The table lists the densities of states near the Fermi level of 9 crystals that contain cadmium, as calculated with PBE in ABINIT 10.8.3. Before the values were calculated, the structures were relaxed with PBEsol. Unlike the other columns, the mean atomic mass follows directly from the formula.

```
crystal            DOS within 0.2 eV of the Fermi level (states/eV per atom)  mean atomic mass (u)
MgCd2 (C2/m)                                                            0.28                 83.04
Hf2Cd (I4/mmm)                                                          0.69                156.46
AlCd (CsCl type)                                                        0.42                 69.70
Li2CdPb (Heusler)                                                       0.32                 83.37
ZrCdH6 (R-3m)                                                           0.15                 26.21
CdSi2 (R-3m)                                                            0.28                 56.19
Zr4AlCd (P-6m2)                                                         0.85                 84.05
AlCd (R-3m)                                                             0.36                 69.70
CaCdO2 (P4/mmm)                                                         0.08                 46.12
```

The highest density of states near the Fermi level in the table is found for Zr4AlCd (0.85 states/eV per atom), the lowest for CaCdO2 (0.08 states/eV per atom). A tendency is seen for the mean atomic mass to rise with the density of states near the Fermi level: a higher density of states near the Fermi level mostly goes with a higher mean atomic mass. An exception is found in AlCd (CsCl type) and Li2CdPb: the density of states near the Fermi level of AlCd (CsCl type) is higher (0.42 states/eV per atom against 0.32 states/eV per atom), yet its mean atomic mass is lower (69.70 u against 83.37 u). The mean density of states near the Fermi level is 0.54 states/eV per atom for the 3 crystals that contain aluminium and 0.30 states/eV per atom for all others.